For 9 crystals of space group P6_322, the density, formation energy and mean nearest-neighbour distance given here come from PET-OMat-S calculations run in UPET.

| crystal | density (g/cm³) | formation energy (eV/atom) | mean nearest-neighbour distance (Å) |
|---|---|---|---|
| TaAl5 | 5.361 | −0.170 | 2.813 |
| Al5Mo | 4.156 | −0.235 | 2.757 |
| Cu5W | 10.937 | 0.333 | 2.586 |
| Ta3CoS6 | 7.808 | −0.993 | 2.387 |
| Zr3C2N | 6.750 | −1.077 | 2.334 |
| Ti3N | 4.730 | −1.013 | 2.075 |
| Fe3N | 7.463 | −0.090 | 1.907 |
| Ni3C | 7.985 | 0.034 | 1.885 |
| Ni3N | 8.018 | 0.013 | 1.880 |

A higher formation energy generally goes with a higher density across these crystals. Compare Al5Mo with Zr3C2N: the formation energy is −0.235 eV/atom against −1.077 eV/atom, while the density is 4.156 g/cm³ against 6.750 g/cm³, so the density of Al5Mo is lower despite its higher formation energy. TaAl5 and Ta3CoS6 likewise break the trend. The formation energy of TaAl5 is higher, at −0.170 eV/atom compared with −0.993 eV/atom, whereas its density is lower: 5.361 g/cm³ against 7.808 g/cm³ for Ta3CoS6.